## Computed electron affinity and ionisation energy of films with (001) faces that contain oxygen

Using PBE0@PBE in GPAW, we calculated the electron affinity and ionisation energy of 7 films with (001) faces that contain oxygen, which the table below summarizes. All structures used here were relaxed beforehand with PBEsol.

```
crystal       crystal structure    film  electron affinity (eV)  ionisation energy (eV)
LiAlO2(001)            P4_12_12   4.7 Å                   1.877                   7.748
WPbO4(001)               I4_1/a   8.9 Å                   3.127                   8.110
GeO2(001)                rutile   8.7 Å                   5.787                   8.835
Ba2HfO4(001)             I4/mmm  20.0 Å                   0.546                   5.323
TaNO(001)                P2_1/c   5.1 Å                   4.079                   8.031
SnO2(001)                rutile   8.0 Å                   5.302                   8.253
SiGeO4(001)              P2_1/c   9.3 Å                   3.662                   8.932
```

The ionisation energy mostly increases together with the electron affinity. The trend does not hold for SnO2(001) and SiGeO4(001). Although the electron affinity of SnO2(001) is larger (5.302 eV compared with 3.662 eV), its ionisation energy is lower, at 8.253 eV against 8.932 eV.